Mean nearest-neighbour distance, formation energy and band gap across a set of crystals that contain zinc

Using VASP at the r2SCAN level, we computed the mean nearest-neighbour distance, formation energy and band gap of 8 crystals that contain zinc. The table collects these results.

```
crystal       structure  mean nearest-neighbour distance (Å)  formation energy (eV/atom)  band gap (eV)
Na6ZnSb2           C2/m                                 3.02                      -0.348          0.000
ZnS         zinc blende                                 2.33                      -0.984          2.714
Zn2BeTeSe2         P3m1                                 2.38                      -0.734          1.873
ZnAuH2           P4/mmm                                 1.93                       0.512          0.000
ZnPb2Te2Se       I4/mmm                                 2.69                      -0.401          0.191
Ca2ZnH6          I4/mmm                                 1.97                      -0.413          1.220
MnZnC2O6            R-3                                 1.46                      -1.689          3.250
ZnPb3Se4          Pm-3m                                 3.01                      -0.521          0.000
```

Compare the formation energy with the band gap: where the first is higher, the second is usually smaller. The tendency does not hold for ZnPb2Te2Se and ZnPb3Se4. The formation energy of ZnPb2Te2Se is higher, -0.401 eV/atom against -0.521 eV/atom, but its band gap, 0.191 eV, is larger than that of ZnPb3Se4, 0.000 eV.